The table lists the volume per atom and basal-plane product of resistivity and mean free path of 7 crystals of space group P3m1. All values were calculated with PBEsol in VASP.

```
crystal   volume per atom (Å³)  basal-plane product of resistivity and mean free path (×10⁻¹⁶ Ω m²)
CoRh                      12.2                                                                 5.25
Cu2AgIr                   13.5                                                                 6.54
AgAu                      16.8                                                                 8.02
InCuAuBi                  21.4                                                                10.25
TaMo2CN2                  10.3                                                                11.99
ZrHf2C2N                  12.1                                                                13.34
Al3SbN2                   14.8                                                                16.20
```

The volume per atom and the basal-plane product of resistivity and mean free path show no clear relation in this table. The volume per atom is largest for InCuAuBi (21.4 Å³) and smallest for TaMo2CN2 (10.3 Å³). Among the crystals, 3 contain nitrogen. On average, their volume per atom is 12.4 Å³. The remaining crystals average 16.0 Å³. Compare CoRh (volume per atom 12.2 Å³) with ZrHf2C2N (volume per atom 12.1 Å³). The volume per atom is nearly the same. The basal-plane product of resistivity and mean free path is not: 5.25 ×10⁻¹⁶ Ω m² against 13.34 ×10⁻¹⁶ Ω m².